Listed below are 16 point defects in crystals that contain nitrogen with their maximum gap near the Fermi level, maximum shift of a host atom and defect formation energy, as obtained from PBEsol calculations in the unnamed code.

```
crystal     crystal structure                                                                                        defect  max. gap near the Fermi level (eV)  max. shift of a host atom (Å)  defect formation energy (eV)
Sc3GaN4                P4/mmm                                             Ga-on-Sc antisite (site 2 of 2), cell of 32 atoms                               0.466                          0.031                         4.289
AlN                  wurtzite                                                              H interstitial, cell of 49 atoms                               2.193                          0.040                         2.665
GaAlN2                     Cm                                             Ga-on-Al antisite (site 2 of 3), cell of 36 atoms                               2.820                          0.054                         1.778
Sc2InN3                 P-3m1                                                    N vacancy (next to 6 Sc), cell of 23 atoms                               0.314                          0.064                         4.239
Sc2GaIn2N5                 Cm                                             In-on-Sc antisite (site 1 of 2), cell of 30 atoms                               1.497                          0.067                         4.457
Ga3AlN4                  P3m1                     Li interstitial, +3% biaxial strain in the (0001) plane, cell of 33 atoms                               1.923                          0.109                         2.292
ScAlN2                   Pmmm  N vacancy (next to 2 Al and 4 Sc), +1.6% biaxial strain in the (100) plane, cell of 63 atoms                               0.321                          0.127                         3.465
Si3N4                  P6_3/m                                                     N vacancy (site 1 of 2), cell of 27 atoms                               1.226                          0.202                         5.475
ZnH4SeN2                 P2_1                                                           Zn-on-Se antisite, cell of 32 atoms                               1.425                          0.224                         4.305
Si2Ge3SnN8                 Pm                                             Sn-on-Ge antisite (site 1 of 3), cell of 42 atoms                               2.165                          0.296                         0.825
AlGa2N3                P6_3mc                                                              H interstitial, cell of 49 atoms                               2.273                          0.483                         2.961
NaLiAsPN4                 I-4                                                              O interstitial, cell of 33 atoms                               2.630                          0.513                         0.725
SrN6                     Fddd                                                              O interstitial, cell of 57 atoms                               2.251                          0.752                         0.657
LiGe2N3                Cmc2_1                                                             Li interstitial, cell of 37 atoms                               2.802                          0.780                         1.924
Al3Ga2InN6                 Pm                                                             Ga interstitial, cell of 25 atoms                               0.652                          1.373                         7.710
Mg2SiSnN4                  Pc                                                             Mg interstitial, cell of 33 atoms                               1.049                          1.784                         3.088
```

Where the maximum gap near the Fermi level is larger, the defect formation energy is mostly lower. Against the trend, the In-on-Sc antisite in Sc2GaIn2N5, although its maximum gap near the Fermi level (1.497 eV) is larger than that of the N vacancy in ScAlN2 (0.321 eV), has a defect formation energy of 4.457 eV, which is higher than the 3.465 eV of the N vacancy in ScAlN2. Splitting the table into the 3 crystals that contain indium and the rest gives a mean defect formation energy of 5.469 eV for the first group and 2.650 eV for the second. The defects are neutral. Their energies refer to atoms exchanged with the pure elements.